### Films with (110) faces that contain carbon: ionisation energy, electron affinity and band gap

PBE calculations in VASP 6.6.1 gave the ionisation energy, electron affinity and band gap listed here for 9 films with (110) faces that contain carbon.

| crystal | crystal structure | film | ionisation energy (eV) | electron affinity (eV) | band gap (eV) |
|---|---|---|---|---|---|
| HfC(110) | zinc blende | 10.7 Å | 3.165 | 3.01 | 0.154 |
| YIrC2(110) | Amm2 | 8.5 Å | 3.643 | 3.38 | 0.268 |
| Si3GeC2(110) | C222_1 | 9.1 Å | 4.630 | 4.14 | 0.490 |
| SnC(110) | zinc blende | 10.7 Å, H-capped | 4.532 | 3.04 | 1.487 |
| SiC(110) | zinc blende | 15.4 Å, H-capped | 5.059 | 3.37 | 1.687 |
| C(110) | diamond | 12.6 Å, H-capped | 3.028 | 0.97 | 2.059 |
| GeSiC2(110) | I-42d | 7.9 Å, H-capped | 4.840 | 2.55 | 2.286 |
| NaC(110) | I4_1/acd | 9.6 Å | 4.877 | 1.53 | 3.347 |
| SrCO3(110) | Pnma | 5.6 Å | 5.829 | 2.30 | 3.530 |

The ionisation energy ranges from 3.028 eV for C(110) to 5.829 eV for SrCO3(110). Band gap and ionisation energy mostly rise together: a larger band gap usually means a higher ionisation energy. C(110) goes against this: its band gap is larger than that of Si3GeC2(110) (2.059 eV against 0.490 eV), yet its ionisation energy is lower (3.028 eV against 4.630 eV).